Single layers and their ionisation energy and work function

The numbers below are calculated, not measured. They give ionisation energy and work function for 7 single layers, from r2SCAN runs in VASP. All crystal structures come from an earlier relaxation with PBEsol.

\begin{tabular}{lrr}
\hline
crystal & ionisation energy (eV) & work function (eV) \\
\hline
WTe2 & 4.80 & 4.5 \\
WMoTe4 & 4.90 & 4.5 \\
Hf3Te2Se2S2 & 4.92 & 4.9 \\
WSe2 & 5.29 & 5.1 \\
WS2 & 5.88 & 5.8 \\
VCl3 & 6.45 & 6.2 \\
VCrCl6 & 6.59 & 6.3 \\
\hline
\end{tabular}

If you sort by work function, the ionisation energy mostly rises along with it. A larger work function tends to mean a higher ionisation energy.